For 11 crystals that contain calcium, the density and mean nearest-neighbour distance were calculated with PET-MAD-S 1.6+D3(BJ), using UPET 0.3.1, and are listed in the table. The column for mean atomic mass needs no calculation, since the formula determines it.

| crystal | density (g/cm³) | mean atomic mass (u) | mean nearest-neighbour distance (Å) |
|---|---|---|---|
| CaF2 (rutile) | 2.740 | 26 | 2.2437 |
| Na2CaOF2 (P4/mmm) | 2.401 | 23 | 2.2687 |
| SrCa2SnF8 (P4mm) | 4.107 | 37 | 2.2285 |
| SrCa2PN (P4/mmm) | 3.216 | 43 | 2.5701 |
| CaSiAs2 (I-42d) | 3.844 | 55 | 2.4819 |
| CaBr2 (fluorite) | 3.733 | 67 | 3.0680 |
| CaS (rock salt) | 2.628 | 36 | 2.8354 |
| CaMgCl4 (C2/m) | 2.311 | 34 | 2.5463 |
| Ca2H2BrCl (P4mm) | 3.061 | 33 | 2.5084 |
| Ca3MgF8 (Immm) | 2.849 | 25 | 2.0944 |
| Rb2CaZnF6 (P4/mmm) | 4.157 | 39 | 2.2449 |

As a rule, the mean atomic mass is higher where the density is higher, though the trend is not strict. The trend does not hold for Ca3MgF8 and CaMgCl4. Although Ca3MgF8 has a higher density (2.849 g/cm³ versus 2.311 g/cm³), its mean atomic mass is lower, at 25 u compared with 34 u. Even with heavier atoms, CaMgCl4 ends up less dense than Ca3MgF8. Each atom of CaMgCl4 occupies 24.690 Å³, while each atom of Ca3MgF8 occupies 14.404 Å³, and density is mean atomic mass over volume per atom. Among these crystals, Rb2CaZnF6 has the highest density (4.157 g/cm³) and CaMgCl4 the lowest (2.311 g/cm³).